Volume per atom and formation energy in crystals that contain calcium

Here we compare volume per atom and formation energy for 11 crystals that contain calcium. The values come from calculations with PBEsol, run in SIESTA. One column is different. The mean atomic mass comes from the formula, not from the calculations.

| crystal | structure | mean atomic mass (u) | volume per atom (Å³) | formation energy (eV/atom) |
|---|---|---|---|---|
| CaLiMg2 | P4/mmm | 24 | 25.197 | −0.07 |
| CaC2 | P-1 | 21 | 15.435 | 0.12 |
| SrCaTi2O6 | I-42m | 32 | 11.473 | −3.40 |
| CaLiHfNbO6 | F-43m | 41 | 12.820 | −3.00 |
| CaMoO4 | I4_1/a | 33 | 12.826 | −2.68 |
| Ca4Li7Al | P2/m | 20 | 25.360 | −0.07 |
| CaMgCuS3 | P-62c | 37 | 20.645 | −1.10 |
| Ca3HfAs2C | P-6m2 | 66 | 23.502 | −0.51 |
| CaTiSO2 | P4/mmm | 30 | 14.501 | −2.63 |
| Ca2NbFeO6 | P4/mmm | 32 | 11.679 | −2.64 |
| Ca3Ag3AsP2 | P-6 | 65 | 19.681 | −0.84 |

- Volume per atom spans from 11.473 Å³ for SrCaTi2O6 to 25.360 Å³ for Ca4Li7Al. So Ca4Li7Al has the largest volume per atom and SrCaTi2O6 the smallest volume per atom.
- Look at formation energy and volume per atom side by side. A higher formation energy usually comes with a larger volume per atom.
- Take CaC2 and Ca3HfAs2C. CaC2 has the higher formation energy, 0.12 eV/atom against −0.51 eV/atom. But its volume per atom is smaller, 15.435 Å³ against 23.502 Å³.